## Computed values of band gap and density for crystals of space group P2/c

VASP calculations with PBEsol provided the band gap and density of the 6 crystals of space group P2/c in the table.

```
crystal    band gap (eV)  density (g/cm³)
TaBi2AsO8            3.2             7.41
TaBi2PO8             3.8             7.33
Ti2Si3Ge             0.0             4.92
TaBi2SbO8            2.4             7.46
ZrHfSi4              0.0             6.62
MgWSe4               0.0             6.28
```

The band gap decreases at every step of the series TaBi2PO8 3.8 eV, TaBi2AsO8 3.2 eV, TaBi2SbO8 2.4 eV, where a single element moves down its group. Where the band gap is larger, the density is mostly higher too. TaBi2PO8 and TaBi2SbO8 are one exception. TaBi2PO8 has the larger band gap of the two, 3.8 eV compared with 2.4 eV, while its density, 7.33 g/cm³, is lower than that of TaBi2SbO8, 7.46 g/cm³. Averaged over the 3 crystals that contain oxygen, the band gap is 3.1 eV. Over the other crystals it is 0.0 eV.